# Band gaps for a set of crystals that contain zinc

We report the band gaps of 7 crystals that contain zinc. The values were obtained from PBEsol+SOC calculations in GPAW 26.7.0. Structural relaxation was carried out earlier with a separate method, PBE. The mean atomic mass in the table is not a result of the calculations. It follows directly from the chemical formula.

| crystal | band gap (eV) | mean atomic mass (u) |
|---|---|---|
| Zn2SeS (Pmn2_1) | 1.2 | 60 |
| ZnSe (wurtzite) | 0.9 | 72 |
| MgZnSeS (Pmm2) | 1.8 | 50 |
| Zn2TeSe (P-4m2) | 0.5 | 84 |
| ZnAg (CsCl type) | 0.0 | 87 |
| La2TiZnO6 (R-3) | 3.1 | 49 |
| ZnCdSeS (Pmm2) | 0.7 | 72 |

Across the table, the band gap spans from 0.0 eV for ZnAg up to 3.1 eV for La2TiZnO6. The band gap mostly decreases as the mean atomic mass increases, so a higher mean atomic mass usually means a smaller band gap.